**Films with (110) faces and their minimum direct gap, ionisation energy, surface energy and electron affinity**

The table below lists the minimum direct gap, ionisation energy, surface energy and electron affinity of 9 films with (110) faces. All values were calculated with PBEsol in Quantum ESPRESSO.

| crystal | crystal structure | film | minimum direct gap (eV) | ionisation energy (eV) | surface energy (J/m²) | electron affinity (eV) |
|---|---|---|---|---|---|---|
| Cs2SnCl6(110) | Fm-3m | 14.6 Å | 2.6 | 7.17 | 0.1 | 4.546 |
| CdS(110) | zinc blende | 4.2 Å | 2.0 | 5.95 | 0.4 | 3.901 |
| CdSe(110) | zinc blende | 6.5 Å | 1.4 | 5.61 | 0.4 | 4.168 |
| BiVO4(110) | I4_1/amd | 10.3 Å | 2.5 | 7.66 | 0.5 | 5.170 |
| GaP(110) | zinc blende | 3.8 Å | 2.0 | 5.58 | 0.7 | 3.812 |
| BaS(110) | rock salt | 11.4 Å | 1.6 | 3.75 | 0.7 | 2.169 |
| ZrHfO4(110) | I4_1/a | 3.6 Å | 3.8 | 6.13 | 1.0 | 2.442 |
| Mg4ZnO5(110) | C2/m | 11.3 Å | 1.9 | 5.11 | 2.4 | 3.229 |
| ScN(110) | rock salt | 6.3 Å | 1.1 | 3.48 | 2.7 | 2.631 |

The minimum direct gap ranges from 1.1 eV for ScN(110) to 3.8 eV for ZrHfO4(110). The ionisation energy and the minimum direct gap tend to increase together. The tendency does not hold for CdSe(110) and Mg4ZnO5(110). Of the two, CdSe(110) has the higher ionisation energy, at 5.61 eV compared with 5.11 eV. Its minimum direct gap, however, is smaller: 1.4 eV compared with 1.9 eV. The mean minimum direct gap is 2.7 eV for the 3 crystals that contain oxygen. It is 1.8 eV for all other crystals in the table.